# Point defects in crystals that contain nitrogen: gap between filled and empty levels and maximum atomic spin moment

In the table below, 9 point defects in crystals that contain nitrogen are listed together with their gap between filled and empty levels and maximum atomic spin moment, which were calculated with DD-RSH-CAM using the unnamed code. The crystal structures had been relaxed with r2SCAN before these calculations.

```
crystal   crystal structure                      defect  gap between filled and empty levels (eV)  max. spin moment of an atom (μB)
Zn2GaNO2             Cmc2_1  Cd-doped, cell of 36 atoms                                       1.8                              0.44
Ge3N4                P6_3/m  Ni-doped, cell of 42 atoms                                       1.1                              2.28
SrN6                   Fddd   O-doped, cell of 42 atoms                                       5.9                              0.24
MgCN2              P6_3/mmc  Au-doped, cell of 72 atoms                                       3.4                              0.52
ZnSiN2               Pna2_1  In-doped, cell of 32 atoms                                       0.9                              0.38
GaN                wurtzite  Pt-doped, cell of 36 atoms                                       2.7                              1.32
BeSiN2               Pna2_1  In-doped, cell of 32 atoms                                       1.4                              0.45
ZnAlNO               Pmc2_1  As-doped, cell of 32 atoms                                       1.8                              0.35
AgBC4N4               P-43m  Zn-doped, cell of 40 atoms                                       2.6                              0.74
```

Within this table, the gap between filled and empty levels gives no clear indication of the maximum atomic spin moment. For the 3 crystals that contain zinc, the mean gap between filled and empty levels is 1.5 eV. For the remaining crystals it is 2.9 eV.